The table below lists 7 point defects in crystals that contain selenium with their maximum gap near the Fermi level and distance to the site's neighbours. All values were calculated with PBEsol in GPAW.

\begin{tabular}{lrrrr}
\hline
crystal & crystal structure & defect & max. gap near the Fermi level (eV) & mean distance to neighbours (Å) \\
\hline
Ge2Bi2Se5 & – & 20\% Br, sheet & 0.47 & 3.02 \\
PtSeS & – & Bi-doped, sheet, cell of 36 atoms & 1.10 & 2.72 \\
WSeS & – & 14.3\% As, sheet & 1.70 & 2.55 \\
GaInSe2 & – & Si-doped, sheet, cell of 36 atoms & 1.35 & 2.43 \\
GaSb3Te2Se4 & – & Cl-doped, sheet, cell of 20 atoms & 0.22 & 2.90 \\
AlCuGeSe4 & I-4 & Hg-doped, cell of 35 atoms & 0.88 & 2.63 \\
Zn3CdTeSe3 & Cm & 16.7\% Sb & 0.37 & 2.86 \\
\hline
\end{tabular}

On the whole, a larger distance to the site's neighbours goes with a smaller maximum gap near the Fermi level in this table. Expect some exceptions. The tendency does not hold for Ge2Bi2Se5 with 20% Br and Cl-doped GaSb3Te2Se4. The distance to the site's neighbours of Ge2Bi2Se5 with 20% Br is 3.02 Å and that of Cl-doped GaSb3Te2Se4 is 2.90 Å, but the maximum gap near the Fermi level of Ge2Bi2Se5 with 20% Br (0.47 eV) is larger than that of Cl-doped GaSb3Te2Se4 (0.22 eV). The maximum gap near the Fermi level ranges from 0.22 eV for Cl-doped GaSb3Te2Se4 up to 1.70 eV for WSeS with 14.3% As.